# A computational survey of density of states near the Fermi level and defect formation energy in point defects in crystals that contain copper

For 10 point defects in crystals that contain copper, the density of states near the Fermi level and defect formation energy given below were computed with GPAW at the PBEsol level.

```
crystal,crystal structure,defect,DOS within 0.4 eV of the Fermi level (states/eV per atom),defect formation energy (eV)
Hf2Cu,I4/mmm,"Hf vacancy, −1% biaxial strain in the (001) plane, cell of 26 atoms",0.70,3.047
CuS,P6_3/mmc,"S vacancy (5-fold site), cell of 35 atoms",0.35,2.249
MgCu4Sn,F-43m,"N interstitial, cell of 25 atoms",0.24,2.180
Cu2AgPd,P4/mmm,"Pd vacancy, cell of 31 atoms",0.31,1.728
TlCu2Te2,I4/mmm,"Tl-on-Te antisite, cell of 25 atoms",0.39,1.050
MgCu,P4mm,"Cu vacancy (14-fold site), cell of 23 atoms",0.34,0.839
Al5CuMo2,P4/mmm,"B interstitial, cell of 33 atoms",0.21,0.794
Na2TiCuS4,P-6m2,"Cu vacancy, cell of 31 atoms",0.61,0.723
CuPt,R-3m,"Cu-on-Pt antisite, cell of 32 atoms",0.50,-0.033
Al5Cu,P-3m1,"Cu-on-Al antisite (site 3 of 3), cell of 24 atoms",0.40,-0.048
```

The density of states near the Fermi level ranges from 0.21 states/eV per atom for the B interstitial in Al5CuMo2 to 0.70 states/eV per atom for the Hf vacancy in Hf2Cu. The density of states near the Fermi level and the defect formation energy do not appear to be correlated in any systematic way for these crystals. The defects considered are neutral. Their energies are given for atoms exchanged with the pure elements.